Calculated elastic constant C13, bulk modulus, Debye temperature and volume per atom of crystals that contain hafnium

The table below lists the elastic constant C13, bulk modulus, Debye temperature and volume per atom of 12 crystals that contain hafnium, all calculated with SevenNet-0 in SevenNet.

| crystal | C13 (GPa) | bulk modulus (GPa) | elastic Debye temperature (K) | volume per atom (Å³) |
|---|---|---|---|---|
| Mg2HfSiO6 (R3) | 73.5 | 154.90 | 580.49 | 10.308 |
| HfTiN2 (P-3m1) | 186.6 | 279.28 | 523.81 | 10.707 |
| Li7HfO6 (R3) | 53.6 | 76.53 | 507.12 | 9.985 |
| ZrHfNbN3 (P3m1) | 249.3 | 289.92 | 439.17 | 11.700 |
| Ba2Hf3PbO9 (P4/mmm) | 91.8 | 164.10 | 435.19 | 14.678 |
| CaHfO2F2 (R3m) | 84.7 | 128.84 | 427.96 | 12.472 |
| ZrHf3W2N6 (R3) | 160.8 | 244.30 | 415.79 | 11.222 |
| HfVWC2 (R3m) | 221.6 | 267.47 | 382.31 | 12.242 |
| ZrHfSn2O6 (R3m) | 51.7 | 94.46 | 323.21 | 14.950 |
| HfCu2Si2 (I4/mmm) | 106.9 | 138.11 | 281.75 | 14.241 |
| Ba3HfO5 (I4/mcm) | 44.3 | 56.73 | 249.54 | 19.428 |
| HfFePb (P-62m) | 72.8 | 103.15 | 181.77 | 19.528 |

- The largest volume per atom in the table is that of HfFePb, at 19.528 Å³. At the other end stands Li7HfO6, with 9.985 Å³.
- If we order the crystals by volume per atom, the Debye temperature mostly falls along the list.
- Check Ba2Hf3PbO9 and HfVWC2 for yourself. Ba2Hf3PbO9 has the larger volume per atom (14.678 Å³, against 12.242 Å³ for HfVWC2), yet its Debye temperature (435.19 K) is higher than that of HfVWC2 (382.31 K).
- If we separate the 3 crystals that contain nitrogen from the rest, the mean volume per atom is 11.210 Å³ for the first group and 14.204 Å³ for the second.